## Table of computed maximum shift of a host atom and defect formation energy for point defects in crystals that contain zirconium

We compute the maximum shift of a host atom and defect formation energy of 13 point defects in crystals that contain zirconium with PBEsol, using Quantum ESPRESSO, and collect the results in the table below.

```
crystal     crystal structure                                             defect  max. shift of a host atom (Å)  defect formation energy (eV)
ZrPd3              Cu3Au type                       Zr vacancy, cell of 31 atoms                          0.010                         −0.14
Zr3CN2                  P-3m1                  N-on-C antisite, cell of 24 atoms                          0.021                         −2.01
Zr4N3                     R3m          N vacancy (site 1 of 3), cell of 27 atoms                          0.062                          0.14
ZrN                 rock salt                       Zr vacancy, cell of 53 atoms                          0.081                         −0.39
Zr3Ti5N4                 Amm2  Ti-on-Zr antisite (site 2 of 3), cell of 24 atoms                          0.104                         −0.05
Zr3Hg                   Pm-3n                   N interstitial, cell of 33 atoms                          0.105                         −1.83
Zr2TiN3                 P-3m1                       Zr vacancy, cell of 23 atoms                          0.112                          3.57
Zr3TiO8                 I-42m                  Zr interstitial, cell of 25 atoms                          0.252                          1.71
Zr3Au                   Pm-3n                       Zr vacancy, cell of 31 atoms                          0.376                          2.41
ZrGe3O8                  Pmmm          O vacancy (site 1 of 4), cell of 35 atoms                          0.448                          4.71
BaZr2PbO6                Pmm2          O vacancy (6-fold site), cell of 29 atoms                          0.492                          6.38
ZrTi2Pb3O9                 Cm         Pb vacancy (5-fold site), cell of 29 atoms                          0.557                          4.75
ZrSeF2                 P4/mmm                  Se interstitial, cell of 33 atoms                          1.363                          0.07
```

Of all entries, the Se interstitial in ZrSeF2 shows the largest maximum shift of a host atom, at 1.363 Å, while the Zr vacancy in ZrPd3 shows the smallest maximum shift of a host atom, at 0.010 Å. The defect formation energy and the maximum shift of a host atom follow a common trend: where the defect formation energy is higher, the maximum shift of a host atom is usually larger too. The trend does not hold for the Zr vacancy in Zr2TiN3 and the Se interstitial in ZrSeF2. Although the defect formation energy of the Zr vacancy in Zr2TiN3 is higher (3.57 eV against 0.07 eV), its maximum shift of a host atom is smaller (0.112 Å against 1.363 Å). For the 5 entries that contain nitrogen, the average maximum shift of a host atom comes to 0.076 Å, while the remaining entries average 0.450 Å.

We consider only neutral defects, and their energies use the pure elements as reference for added or removed atoms.